### Volume per atom and density across a set of crystals that contain antimony

For 11 crystals that contain antimony, the table gives the volume per atom and density obtained from PBEsol calculations in Quantum ESPRESSO. Mean atomic masses in the table follow directly from the formulas and are not results of the calculations.

```
crystal	volume per atom (Å³)	mean atomic mass (u)	density (g/cm³)
Hf2TlSbO6 (Amm2)	14.080	77.91	9.19
LaRu4Sb12 (Im-3)	23.444	117.90	8.35
ScNi2Sb (Heusler)	14.688	71.03	8.03
NbIn2SbO8 (P2)	12.053	47.69	6.57
BaSb2 (C2/m)	35.255	126.95	5.98
Ba3SbN (Pm-3m)	32.354	109.55	5.62
In5Sb3P2 (Imm2)	30.506	100.13	5.45
Sc2SbAs (P4/mmm)	22.207	71.65	5.36
Ga3SbPN (P3m1)	19.584	62.65	5.31
Al4GaSb5 (Imm2)	28.984	78.65	4.51
Mg3Sb2As2P2 (P-42m)	26.509	58.69	3.68
```

The largest volume per atom in the table belongs to BaSb2 (35.255 Å³), the smallest to NbIn2SbO8 (12.053 Å³). Crystals with a higher mean atomic mass mostly have a larger volume per atom as well. An exception is Hf2TlSbO6 against Mg3Sb2As2P2: Hf2TlSbO6 has the higher mean atomic mass of the two (77.91 u against 58.69 u), yet its volume per atom of 14.080 Å³ is smaller than that of Mg3Sb2As2P2 (26.509 Å³). Also at odds with the tendency are LaRu4Sb12 and In5Sb3P2. With 117.90 u against 100.13 u, LaRu4Sb12 has the higher mean atomic mass, while its volume per atom is smaller (23.444 Å³ compared with 30.506 Å³ for In5Sb3P2). Although the mean atomic mass of Hf2TlSbO6 (77.91 u) is close to that of Al4GaSb5 (78.65 u), the volumes per atom are clearly apart, 14.080 Å³ and 28.984 Å³.